The table below lists the estimated Vickers hardness, maximum zone-centre phonon frequency without LO shift, longitudinal speed of sound and minimum optical phonon frequency of 13 crystals of four elements, calculated with PET-MAD-S 1.6 in UPET.

```
crystal     structure  estimated Vickers hardness (GPa)  max. phonon at Γ, no LO shift (cm⁻¹)  longitudinal speed of sound (km/s)  min. optical phonon at Γ (cm⁻¹)
GaIn2Sb2As       P3m1                              3.77                                 241.9                               3.820                             36.3
Ga4Sb2AsP       P-42m                              5.50                                 312.9                               4.528                             65.7
Ga3SbAsP         Imm2                              6.01                                 335.4                               4.761                             68.0
AlGaIn4As6         Cm                              4.50                                 338.1                               4.329                             45.4
Al4Sb2AsP       P-42m                              5.17                                 371.1                               5.326                             68.1
AlGa3Sb3P          Cm                              4.90                                 402.7                               4.454                             50.2
Al2GaSbP2        P3m1                              5.80                                 419.7                               5.700                             62.9
Al3Ga2InP6       P31m                              6.79                                 420.1                               6.372                             88.2
In2BSb2As          Pm                              4.10                                 516.8                               3.991                             37.1
Al6BAs6P         Imm2                              7.08                                 570.0                               6.128                             60.0
InBAsP          P-4m2                              7.21                                 650.6                               5.547                             51.5
In2BAsP2           Cm                              6.49                                 663.0                               5.237                             66.1
Al3GaIn2N6         Cm                             14.71                                 751.1                               7.654                             99.0
```

The longitudinal speed of sound and the estimated Vickers hardness show a broad tendency to go together. Crystals with a higher longitudinal speed of sound mostly also have a higher estimated Vickers hardness. A counterexample is provided by Al4Sb2AsP and Ga3SbAsP. The former has the higher longitudinal speed of sound, 5.326 km/s as opposed to 4.761 km/s, but the lower estimated Vickers hardness, 5.17 GPa as opposed to 6.01 GPa. Another case of this kind concerns Al2GaSbP2 and In2BAsP2. The longitudinal speed of sound of Al2GaSbP2, at 5.700 km/s, is higher than the 5.237 km/s found for In2BAsP2. Nevertheless, its estimated Vickers hardness is lower, with 5.80 GPa compared with 6.49 GPa.

These calculations do not establish that each of the crystals can be prepared, and some have so far been described only on paper.